### Table of degree of spin polarisation near the Fermi level, density of states near the Fermi level and net spin moment per atom for crystals that contain oxygen

The following 9 crystals that contain oxygen were calculated with LDA. The program was CP2K 2026.2. The table shows their degree of spin polarisation near the Fermi level, density of states near the Fermi level and net spin moment per atom. The structures used here come from an earlier relaxation with PBEsol. One column differs in kind. The mean atomic mass follows from the formula and is not a calculated result. These calculations cannot tell us whether every crystal listed can be made. Some are known only on paper.

| crystal | degree of spin polarisation (%) | DOS within 0.2 eV of the Fermi level (states/eV per atom) | net moment per atom (μB) | mean atomic mass (u) |
|---|---|---|---|---|
| La2TiFeO6 (R-3) | 100 | 0.342 | 0.4 | 47.75 |
| TiCr3O6 (R3) | 99 | 0.385 | 0.2 | 29.98 |
| Na2CuO2 (P-3m1) | 100 | 0.386 | 0.2 | 28.30 |
| V2FeO6 (C2/m) | 100 | 0.495 | 0.4 | 28.19 |
| VO2 (rutile) | 75 | 0.528 | 0.3 | 27.65 |
| TiFe2BiO6 (R3) | 100 | 0.582 | 0.9 | 46.45 |
| CdFeSO (R3m) | 61 | 0.655 | 1.0 | 54.08 |
| MnFeSO (R3m) | 26 | 0.851 | 1.9 | 39.71 |
| FeO (P4_2/mmc) | 67 | 0.973 | 1.1 | 35.92 |

Crystals with a larger net spin moment per atom tend to have a higher density of states near the Fermi level as well. The rule is not strict. La2TiFeO6 is an exception. Its net spin moment per atom is larger than that of Na2CuO2 (0.4 μB against 0.2 μB). Yet its density of states near the Fermi level, 0.342 states/eV per atom, is lower than that of Na2CuO2, 0.386 states/eV per atom. Consider the 6 crystals that contain iron. Their mean net spin moment per atom is 0.9 μB. The remaining crystals average 0.2 μB.